## Crystals that contain gold compared by maximum atomic spin moment, degree of spin polarisation near the Fermi level, Fermi velocity and density

Here we compare maximum atomic spin moment, degree of spin polarisation near the Fermi level, Fermi velocity and density for 10 crystals that contain gold. The values come from calculations with PBEsol, run in VASP 6.6.1.

| crystal | structure | max. spin moment of an atom (μB) | degree of spin polarisation (%) | mean Fermi velocity (×10⁵ m/s) | density (g/cm³) |
|---|---|---|---|---|---|
| V2FeAu | P4/mmm | 1.14 | 14.13 | 2.45 | 11.0 |
| CrAuTe2 | P-3m1 | 3.10 | 23.24 | 5.23 | 9.3 |
| Mn2Au | I4/mmm | 3.22 | 23.64 | 3.39 | 11.7 |
| AlCoAu | P3m1 | 0.92 | 35.28 | 3.27 | 11.2 |
| MnAuSb | half-Heusler | 4.09 | 38.91 | 4.59 | 9.7 |
| Ni2AgAu | P2/m | 0.39 | 59.75 | 2.74 | 12.8 |
| NiAu | P4/nmm | 0.46 | 60.39 | 2.73 | 15.5 |
| InCoAu2 | P3m1 | 1.50 | 64.12 | 2.82 | 14.3 |
| Fe3Au | Cu3Au type | 2.50 | 67.70 | 3.61 | 11.9 |
| Ni3Au | R-3m | 0.67 | 75.32 | 2.31 | 12.5 |

Look at Fermi velocity and maximum atomic spin moment side by side. A higher Fermi velocity usually comes with a larger maximum atomic spin moment. Take Ni2AgAu and V2FeAu. Ni2AgAu has the higher Fermi velocity, 2.74 ×10⁵ m/s against 2.45 ×10⁵ m/s. But its maximum atomic spin moment is smaller, 0.39 μB against 1.14 μB. A mean Fermi velocity of 2.59 ×10⁵ m/s holds for the 3 crystals that contain nickel. The remaining crystals average 3.62 ×10⁵ m/s.